Band gap, effective hole mass and effective electron mass of crystals of four elements

Calculated band gap, effective hole mass and effective electron mass for 8 crystals of four elements. Method PBE, program CP2K 2026.2. Geometry from a prior relaxation with r2SCAN+rVV10.

```json
[
  {"crystal": "Ca2TaBiO6", "structure": "Pmm2", "band gap (eV)": 1.432, "hole mass (mₑ)": 1.137, "electron mass (mₑ)": 2.0},
  {"crystal": "TaPb2BiO6", "structure": "Pmm2", "band gap (eV)": 1.264, "hole mass (mₑ)": 1.313, "electron mass (mₑ)": 0.5},
  {"crystal": "Mg5CdPb6O12", "structure": "I4mm", "band gap (eV)": 1.177, "hole mass (mₑ)": 1.090, "electron mass (mₑ)": 0.3},
  {"crystal": "PtSn2Se3S3", "structure": "Cm", "band gap (eV)": 0.947, "hole mass (mₑ)": 0.708, "electron mass (mₑ)": 0.7},
  {"crystal": "SnBiSbTe4", "structure": "C2/m", "band gap (eV)": 0.376, "hole mass (mₑ)": 0.140, "electron mass (mₑ)": 0.1},
  {"crystal": "MgCdPb2O4", "structure": "I4mm", "band gap (eV)": 0.343, "hole mass (mₑ)": 1.059, "electron mass (mₑ)": 0.3},
  {"crystal": "MgCd2Pb3O6", "structure": "Imm2", "band gap (eV)": 0.335, "hole mass (mₑ)": 1.019, "electron mass (mₑ)": 0.3},
  {"crystal": "GeBiSb3Te7", "structure": "P3m1", "band gap (eV)": 0.317, "hole mass (mₑ)": 0.086, "electron mass (mₑ)": 0.1}
]
```

Of all entries, TaPb2BiO6 has the largest effective hole mass and GeBiSb3Te7 the smallest (1.313 mₑ and 0.086 mₑ). Where the band gap is larger, the effective hole mass is mostly larger too. PtSn2Se3S3 and MgCdPb2O4 go against the trend. Band gap: 0.947 eV and 0.343 eV. Effective hole mass: 0.708 mₑ and 1.059 mₑ, so the effective hole mass of PtSn2Se3S3 is smaller. Crystals that contain oxygen: 5, mean effective hole mass 1.124 mₑ. All others: mean 0.311 mₑ. Caveat: some of these crystals exist only on paper, and calculations of this kind do not show which of them can be made.